## Calculated formation energy and lattice parameter a of crystals of space group I4/mmm that contain germanium

For this numerical experiment the formation energy and lattice parameter a of 8 crystals of space group I4/mmm that contain germanium were calculated with HSE06, using the unnamed plane-wave code, and the results are collected in the following table.

```
crystal      formation energy (eV/atom)   a (Å)
Sc2Zn4FeGe2                     -0.3607  3.9231
HfTaGe                          -0.6743  3.8580
TaVGe                           -0.1578  3.7628
WGe2                             0.0546  3.3146
MoGe2                           -0.1800  3.3032
CoGe2                            0.4239  3.2796
W3Ge4                            0.0670  3.2738
VGe2                            -0.1317  3.2375
```

A general tendency emerges from the data, in that a lower formation energy is usually found in crystals with a larger lattice parameter a. Not all crystals follow the trend, as CoGe2 and VGe2 show. The lattice parameter a is larger for CoGe2 (3.2796 Å versus 3.2375 Å), but the formation energy of CoGe2, 0.4239 eV/atom, is higher than that of VGe2, -0.1317 eV/atom. The comparison of MoGe2 with CoGe2 shows that a similar lattice parameter a (3.3032 Å and 3.2796 Å) can go along with a distinctly different formation energy (-0.1800 eV/atom and 0.4239 eV/atom). At the upper end of the formation energy values stands CoGe2 with 0.4239 eV/atom, and at the lower end stands HfTaGe with -0.6743 eV/atom.